# Calculated formation energy and mean nearest-neighbour distance of crystals of four elements

The table below lists the formation energy and mean nearest-neighbour distance of 9 crystals of four elements, all calculated with r2SCAN in VASP 6.6.1.

```json
[
  {"crystal": "AlIn5As4P2", "structure": "Pmm2", "formation energy (eV/atom)": -0.420, "mean nearest-neighbour distance (Å)": 2.5362},
  {"crystal": "Nb5MoB3C3", "structure": "P3m1", "formation energy (eV/atom)": -0.503, "mean nearest-neighbour distance (Å)": 2.2078},
  {"crystal": "Hf2NiPt5Si8", "structure": "Pm", "formation energy (eV/atom)": -0.512, "mean nearest-neighbour distance (Å)": 2.4505},
  {"crystal": "BaNa2IN", "structure": "P4/mmm", "formation energy (eV/atom)": -0.714, "mean nearest-neighbour distance (Å)": 2.7414},
  {"crystal": "Sc2CuAgS4", "structure": "I-4", "formation energy (eV/atom)": -1.321, "mean nearest-neighbour distance (Å)": 2.3847},
  {"crystal": "NbPbNO2", "structure": "P4/mmm", "formation energy (eV/atom)": -1.646, "mean nearest-neighbour distance (Å)": 2.1898},
  {"crystal": "KNaNb2O6", "structure": "Pmma", "formation energy (eV/atom)": -2.791, "mean nearest-neighbour distance (Å)": 2.1412},
  {"crystal": "Ba2ScTaO6", "structure": "Amm2", "formation energy (eV/atom)": -3.475, "mean nearest-neighbour distance (Å)": 2.1525},
  {"crystal": "LaLu5Al2O12", "structure": "Cm", "formation energy (eV/atom)": -3.725, "mean nearest-neighbour distance (Å)": 1.9766}
]
```

Crystals with a higher formation energy tend, on the whole, to have a larger mean nearest-neighbour distance as well. This does not hold for every pair. Although the formation energy of Nb5MoB3C3 (-0.503 eV/atom) is higher than that of BaNa2IN (-0.714 eV/atom), the mean nearest-neighbour distance of Nb5MoB3C3 is smaller: 2.2078 Å against 2.7414 Å. Splitting the table, the mean formation energy is -2.909 eV/atom for the 4 crystals that contain oxygen and -0.694 eV/atom for the remaining ones.